Calculated formation energy and volume per atom of crystals of space group P6_322

This table reports calculated formation energy and volume per atom for 11 crystals of space group P6_322. The calculations were made with PBEsol in the unnamed plane-wave code.

```
crystal   formation energy (eV/atom)  volume per atom (Å³)
CO2                          -0.7872                 8.712
RuO3                         -0.8487                10.405
ReO3                         -1.6387                11.307
Ni3P                         -0.1844                11.900
Zr3C2N                       -1.1227                12.412
BaAl2O4                      -3.0802                14.754
Al5Mo                        -0.2410                15.149
SiO2                         -2.8494                15.889
GeO2                         -1.6125                17.594
MgNi2Te3                     -0.2424                20.143
SnO2                         -1.2870                23.977
```

No clear trend links the volumes per atom in the table to the formation energies. Crystals that contain oxygen, of which there are 7, average -1.7291 eV/atom in formation energy, while the others average -0.4476 eV/atom. Of the crystals in the table, Ni3P has the highest formation energy (-0.1844 eV/atom) and BaAl2O4 the lowest (-3.0802 eV/atom).